Values for maximum zone-centre phonon frequency without LO shift, longitudinal speed of sound and bulk modulus of 11 crystals of space group Pmm2 come from MACE-MPA-0 calculations run in MACE 0.3.16. Mean atomic masses are from the formulas, not from the runs.

| crystal | max. phonon at Γ, no LO shift (cm⁻¹) | longitudinal speed of sound (km/s) | mean atomic mass (u) | bulk modulus (GPa) |
|---|---|---|---|---|
| Ge2SnPb | 205 | 2.8 | 117.79 | 37 |
| CoAg2Sn | 176 | 3.6 | 98.35 | 92 |
| NiCu4PdSn2 | 199 | 4.3 | 82.09 | 123 |
| FeCo2Pt | 212 | 4.8 | 92.20 | 192 |
| Fe2Ni6Pd3Pt | 243 | 5.3 | 81.52 | 191 |
| Fe3CoNi4Pd4 | 232 | 5.5 | 73.91 | 181 |
| MnCoNi5Os | 242 | 5.7 | 74.70 | 206 |
| Fe3Co2Ni7 | 262 | 6.2 | 58.02 | 200 |
| Mn2FeCo | 226 | 6.2 | 56.16 | 206 |
| Ta2WMoN4 | 559 | 6.8 | 87.21 | 430 |
| ZrTiCr2N4 | 497 | 7.2 | 37.39 | 210 |

Where the longitudinal speed of sound is higher, the bulk modulus is mostly higher as well. One exception is Fe3CoNi4Pd4. Its longitudinal speed of sound is higher than that of FeCo2Pt (5.5 km/s vs 4.8 km/s), but its bulk modulus is lower (181 GPa vs 192 GPa).

Mean longitudinal speed of sound: 3.6 km/s for the 3 crystals that contain tin, 6.0 km/s for the others. The highest longitudinal speed of sound belongs to ZrTiCr2N4 (7.2 km/s) and the lowest to Ge2SnPb (2.8 km/s).